Each of the 18 crystals that contain copper in the table was calculated with SevenNet-l3i5 in SevenNet, and the columns give the resulting longitudinal speed of sound, shear modulus and transverse speed of sound.

| crystal | longitudinal speed of sound (km/s) | shear modulus (GPa) | transverse speed of sound (km/s) |
|---|---|---|---|
| Cu2S (Cmcm) | 3.3 | 13 | 1.6 |
| BaCoCuAs2 (I-4m2) | 3.5 | 18 | 1.6 |
| Cu2HgSiTe4 (Pmn2_1) | 3.3 | 17 | 1.6 |
| Y4In3Cu (Im-3m) | 3.7 | 17 | 1.7 |
| Zn3Cu2O5 (R3m) | 5.2 | 15 | 1.7 |
| LuYCu2 (Heusler) | 3.6 | 25 | 1.8 |
| GaCuHg2S4 (Ama2) | 3.8 | 20 | 1.8 |
| Y4InCu3 (Im-3m) | 4.1 | 25 | 2.0 |
| NiCu2Ir (P4mm) | 4.2 | 57 | 2.1 |
| Zn4CdCuO6 (Cm) | 5.2 | 27 | 2.2 |
| Cu2PtRh (R3m) | 4.6 | 61 | 2.2 |
| Ni2CuGe2 (Pmma) | 5.0 | 44 | 2.3 |
| Co2Cu3 (R-3m) | 5.3 | 48 | 2.3 |
| TaAl2Cu (P4/mmm) | 5.1 | 50 | 2.5 |
| AlCoCuIr (P3m1) | 5.1 | 67 | 2.5 |
| NaCuO2 (C2/m) | 5.0 | 28 | 2.6 |
| ScGaCuO4 (R3m) | 6.7 | 44 | 3.0 |
| Co3Ni4Cu (P2/m) | 6.0 | 89 | 3.1 |

Of all entries, Co3Ni4Cu has the highest shear modulus, 89 GPa, and Cu2S the lowest, 13 GPa. In this table, shear modulus and transverse speed of sound tend to rise together. Cu2PtRh has a higher shear modulus than NaCuO2 (61 GPa against 28 GPa), yet its transverse speed of sound is lower: 2.2 km/s against 2.6 km/s.